### Computed mean nearest-neighbour distance and band gap for a set of crystals that contain yttrium

For 16 crystals that contain yttrium, the mean nearest-neighbour distance and band gap were calculated with PBEsol using VASP, and the results are gathered in the following table.

\begin{tabular}{lrr}
\hline
crystal & mean nearest-neighbour distance (Å) & band gap (eV) \\
\hline
YInPt2Sb (P4/nmm) & 2.7370 & 0.0 \\
Y2ScAlGa4N8 (P3m1) & 1.9848 & 1.8 \\
LaYAu2O4 (P-3m1) & 2.0838 & 2.6 \\
YAl2InN4 (P3m1) & 1.9841 & 1.3 \\
Lu2YAlN (P4/mmm) & 2.4996 & 0.0 \\
YAlRh3 (cubic perovskite) & 2.4104 & 0.0 \\
Lu2YAlO6 (P4/mmm) & 2.2249 & 0.0 \\
Y2Sc3GaN6 (R3) & 2.0813 & 0.9 \\
Y6AlGaC2 (P4/mmm) & 2.6079 & 0.0 \\
TbYGa4 (P6/mmm) & 2.6534 & 0.0 \\
YAl4Ni3 (Im-3m) & 2.6747 & 0.0 \\
YSc6N7 (C2/m) & 2.2200 & 0.0 \\
LaYTa2O8 (Cm) & 1.9855 & 3.6 \\
Y2Sc2BN5 (R3m) & 2.2121 & 0.0 \\
Y3AlGa2N6 (Cm) & 2.0086 & 1.6 \\
YAl8Cu4 (I4/mmm) & 2.6172 & 0.0 \\
\hline
\end{tabular}

Within this set, YInPt2Sb has the largest mean nearest-neighbour distance, at 2.7370 Å, whereas YAl2InN4 has the smallest mean nearest-neighbour distance, at 1.9841 Å. Broadly speaking, the mean nearest-neighbour distance falls as the band gap rises in this set, so that crystals with a larger band gap mostly show a smaller mean nearest-neighbour distance. The comparison between LaYAu2O4 and YAl2InN4 does not fit this picture. The band gap of LaYAu2O4 is 2.6 eV, larger than the 1.3 eV of YAl2InN4, but the mean nearest-neighbour distance of LaYAu2O4 is larger, at 2.0838 Å compared with 1.9841 Å.